The values in the following table, the net spin moment per atom and volume per atom of 7 crystals that contain osmium, were obtained from PBE+U calculations in VASP. The mean atomic mass listed here follows from the formula and is not an outcome of the calculations.

```
crystal              mean atomic mass (u)  net moment per atom (μB)  volume per atom (Å³)
Li3Gd2Os (P6_3/mmc)                    88                      2.45                 19.90
Gd4Os7Ge6 (Im-3m)                     141                      1.59                 17.62
GdGa3Os (Pm-3m)                       111                      0.47                 18.10
Ba3MnOs2O9 (P3m1)                      66                      0.33                 13.77
MnOs2As4O14 (P-1)                      46                      0.14                 13.29
La5MnOs3O16 (P-1)                      63                      0.08                 13.28
GaNi2OsO6 (P2_1/c)                     47                      0.00                 10.29
```

Of the crystals in the table, Li3Gd2Os has the largest volume per atom, at 19.90 Å³, while GaNi2OsO6 has the smallest, at 10.29 Å³. On the whole, the net spin moment per atom is larger where the volume per atom is larger, although the rule is not strict. Not every pair fits, however. Compared with Gd4Os7Ge6, GdGa3Os has the larger volume per atom, 18.10 Å³ against 17.62 Å³, and still its net spin moment per atom of 0.47 μB is smaller than the 1.59 μB of Gd4Os7Ge6.

The calculations treat all candidates alike, but they do not show whether each can be made, and some of these crystals are purely hypothetical.